Mean nearest-neighbour distance and density for a set of crystals of space group I4/mmm that contain platinum

Listed below are the mean nearest-neighbour distance and density of 15 crystals of space group I4/mmm that contain platinum, as calculated in VASP 6.6.1 with PBE. It is generally observed that PBE slightly overestimates volumes relative to measurement, which leads to densities that are slightly too low.

```
crystal      mean nearest-neighbour distance (Å)  density (g/cm³)
Li2PtH4                                   1.8174              5.3
Co2PtSi6                                  2.3373              6.4
Fe3Pt2                                    2.5286             13.7
Al6CuPt2                                  2.5430              6.7
Cu2Pt                                     2.5569             13.5
HfCo2Pt2                                  2.5770             14.4
NiCu2Pt                                   2.6065             12.5
Fe4CoPt3                                  2.6286             13.5
Pt2Ru3                                    2.6969             15.9
Pt3As                                     2.7134             16.8
VPt3                                      2.7472             17.7
Pt3Sb                                     2.8056             17.1
CaLiZr2Pt12                               2.8152             16.4
Ag2Pt                                     2.8460             13.5
Au2Pt                                     2.8672             19.1
```

On the whole, the density is higher where the mean nearest-neighbour distance is larger. The tendency does not hold for NiCu2Pt and Fe3Pt2. The mean nearest-neighbour distance is 2.6065 Å for NiCu2Pt and 2.5286 Å for Fe3Pt2, but the density of NiCu2Pt, 12.5 g/cm³, is lower than the 13.7 g/cm³ of Fe3Pt2. The highest density in the table belongs to Au2Pt, at 19.1 g/cm³, while the lowest is that of Li2PtH4, at 5.3 g/cm³.